The table below lists the minimum direct gap, bulk modulus and effective hole mass of 12 crystals of four elements, all of which I calculated with PBE+D3 in CP2K.

<table>
<tr><th>crystal</th><th>structure</th><th>minimum direct gap (eV)</th><th>bulk modulus (GPa)</th><th>hole mass (mₑ)</th></tr>
<tr><td>BaLi4Se2I2</td><td>P4/mmm</td><td>1.4</td><td>23.44</td><td>0.71</td></tr>
<tr><td>KCuAgI3</td><td>Pmm2</td><td>1.3</td><td>23.77</td><td>1.65</td></tr>
<tr><td>Cs2AgSbBr6</td><td>Fm-3m</td><td>1.9</td><td>26.47</td><td>0.37</td></tr>
<tr><td>Cd3Bi2S2Cl8</td><td>C2/m</td><td>2.7</td><td>28.80</td><td>1.81</td></tr>
<tr><td>Zn3Bi2S2Cl8</td><td>C2/m</td><td>2.7</td><td>32.70</td><td>1.59</td></tr>
<tr><td>LiIn2AgTe4</td><td>I-4</td><td>0.8</td><td>35.29</td><td>0.21</td></tr>
<tr><td>LiIn2AgSe4</td><td>I-4</td><td>0.8</td><td>42.41</td><td>0.29</td></tr>
<tr><td>AuSbSeS</td><td>R3m</td><td>1.4</td><td>45.63</td><td>0.53</td></tr>
<tr><td>Al2Ga3Sb3P2</td><td>Imm2</td><td>0.3</td><td>58.63</td><td>0.12</td></tr>
<tr><td>Al4Sb2AsP</td><td>Pm</td><td>0.8</td><td>62.58</td><td>0.33</td></tr>
<tr><td>Al4SbAsP2</td><td>Pmm2</td><td>0.7</td><td>71.02</td><td>0.37</td></tr>
<tr><td>GaBSbAs</td><td>R3m</td><td>0.8</td><td>75.55</td><td>0.14</td></tr>
</table>

On the whole, the minimum direct gap is smaller where the bulk modulus is higher. Compare Cd3Bi2S2Cl8 and BaLi4Se2I2. Although the bulk modulus of Cd3Bi2S2Cl8 (28.80 GPa) is higher than that of BaLi4Se2I2 (23.44 GPa), the minimum direct gap of Cd3Bi2S2Cl8 (2.7 eV) is larger than that of BaLi4Se2I2 (1.4 eV). Taking only the 3 crystals that contain arsenic, I get a mean bulk modulus of 69.72 GPa. For the rest the mean is 35.24 GPa.